All values in the table come from LDA calculations in VASP, and they cover the density of states near the Fermi level and work function of 19 films that contain tantalum. These calculations start from structures that had already been relaxed with PBE.

| crystal | crystal structure | film | DOS within 0.2 eV of the Fermi level (states/eV per atom) | work function (eV) |
|---|---|---|---|---|
| Ta2VC3(001) | Immm | 18.6 Å | 0.54 | 4.41 |
| TaP(11-20) | WC type | 11.6 Å | 0.49 | 4.47 |
| Ta2AlCu(110) | Pmmm | 9.3 Å | 0.83 | 4.84 |
| TiTaSi4(001) | – | 9 Å, Ta at the surface | 0.68 | 4.43 |
| TaNbSe8(100) | P422 | 12.0 Å | 0.43 | 5.47 |
| Ta2Co(101) | I4/mcm | 9.7 Å | 1.11 | 4.54 |
| Ta5W2N7(11-20) | – | 10 Å, W at the surface | 0.41 | 5.02 |
| TaMoN2(10-10) | P-3m1 | 10.0 Å | 0.42 | 4.55 |
| Ta2AsP(010) | Imm2 | 5.1 Å | 0.81 | 4.76 |
| TaPd3(100) | I4/mmm | 5.9 Å | 0.80 | 4.94 |
| Ta2NbGe6(001) | C222 | 13.6 Å | 0.65 | 4.67 |
| TaN(10-10) | NiAs type | 5.1 Å | 0.56 | 4.75 |
| TaCo3(0001) | R-3m | 16.7 Å | 1.38 | 5.27 |
| TaMo4(010) | Fmmm | 9.1 Å | 0.88 | 4.85 |
| TaSiAs(100) | P4/nmm | 3.5 Å | 0.56 | 5.04 |
| HfTaSi(110) | Fmmm | 4.5 Å | 0.74 | 4.22 |
| ZrTaC2(110) | P4/mmm | 9.2 Å | 0.23 | 3.81 |
| TaMn(100) | Cmmm | 11.1 Å | 0.90 | 3.97 |
| TiTaRe2(110) | Heusler | 4.5 Å | 1.20 | 4.86 |

The highest density of states near the Fermi level belongs to TaCo3(0001) (1.38 states/eV per atom), while ZrTaC2(110) has the lowest (0.23 states/eV per atom). For these crystals, the density of states near the Fermi level does not follow the work function in any obvious way. Take Ta2Co(101) and TaMoN2(10-10). Their work function is almost equal (4.54 eV against 4.55 eV), while their density of states near the Fermi level differs clearly (1.11 states/eV per atom against 0.42 states/eV per atom).